### Elastic constant C12 and elastic constant C33 of crystals of two elements

What follows are the calculated elastic constant C12 and elastic constant C33 of 8 crystals of two elements. The method was MACE-MPA-0, and the program was MACE. No calculation was needed for the mean atomic mass. The chemical formula fixes it.

```
crystal	structure	C12 (GPa)	C33 (GPa)	mean atomic mass (u)
HfZn3	I4/mmm	86.79	115	93.7
Al2Ni	I4/mmm	133.84	196	37.6
Fe5Cu3	I4/mmm	63.48	209	58.7
Al5Mo3	P4/mmm	219.89	219	52.8
NbCu5	R-3c	142.30	219	68.4
FePd	NiAs type	142.62	316	81.1
Nb2Hg	P6_3/mmc	163.70	326	128.8
CuRu3	P-6m2	168.18	411	91.7
```

Of all the crystals here, Al5Mo3 has the highest elastic constant C12, at 219.89 GPa. Fe5Cu3 has the lowest, at 63.48 GPa. There is a clear tendency here. The elastic constant C12 is usually higher when the elastic constant C33 is higher. The tendency does not hold for Nb2Hg and Al5Mo3. Of the two, Nb2Hg has the higher elastic constant C33, at 326 GPa compared with 219 GPa. But its elastic constant C12 of 163.70 GPa is lower than the 219.89 GPa of Al5Mo3.